The table lists the density and lattice parameter a of 6 crystals with the cubic perovskite structure, calculated with RPBE in VASP. The column of mean atomic mass is derived from the formula alone and involves no calculation.

```
crystal  mean atomic mass (u)  density (g/cm³)  a (Å)
KMgF3                      24              2.8  4.129
KFeF3                      30              3.3  4.242
BaLiF3                     40              4.8  4.127
BaZrB3                     52              4.1  4.718
KTaO3                      54              6.7  4.059
BaMoO3                     56              6.8  4.104
```

The density and the lattice parameter a tend to move in opposite directions: a higher density usually goes with a smaller lattice parameter a. The tendency does not hold for BaZrB3 and KMgF3. Although the density of BaZrB3, 4.1 g/cm³, is higher than that of KMgF3, 2.8 g/cm³, its lattice parameter a of 4.718 Å is larger than the 4.129 Å of KMgF3. Of all entries, BaZrB3 has the largest lattice parameter a (4.718 Å) and KTaO3 the smallest (4.059 Å).